## Results for single layers: mean nearest-neighbour distance, work function and density of states near the Fermi level

Calculations with revPBE, carried out in SIESTA, gave the mean nearest-neighbour distance, work function and density of states near the Fermi level of 6 single layers shown in the table.

\begin{tabular}{lrrr}
\hline
crystal & mean nearest-neighbour distance (Å) & work function (eV) & DOS within 0.2 eV of the Fermi level (states/eV per atom) \\
\hline
CoS2 & 2.275 & 5.9 & 1.095 \\
CoSe2 & 2.426 & 5.3 & 1.089 \\
TaO2 & 2.093 & 6.8 & 0.890 \\
CoTe2 & 2.604 & 4.8 & 0.828 \\
ZrSnTe4 & 2.956 & 5.2 & 0.361 \\
ZrSnSe4 & 2.750 & 5.8 & 0.227 \\
\hline
\end{tabular}

In most cases, a larger mean nearest-neighbour distance was accompanied by a lower density of states near the Fermi level. The trend was broken by CoS2 and TaO2: although the mean nearest-neighbour distance was larger for CoS2 (2.275 Å) than for TaO2 (2.093 Å), the density of states near the Fermi level of CoS2 was higher, at 1.095 states/eV per atom against 0.890 states/eV per atom. Of the crystals in the table, CoS2 had the highest density of states near the Fermi level (1.095 states/eV per atom) and ZrSnSe4 the lowest density of states near the Fermi level (0.227 states/eV per atom).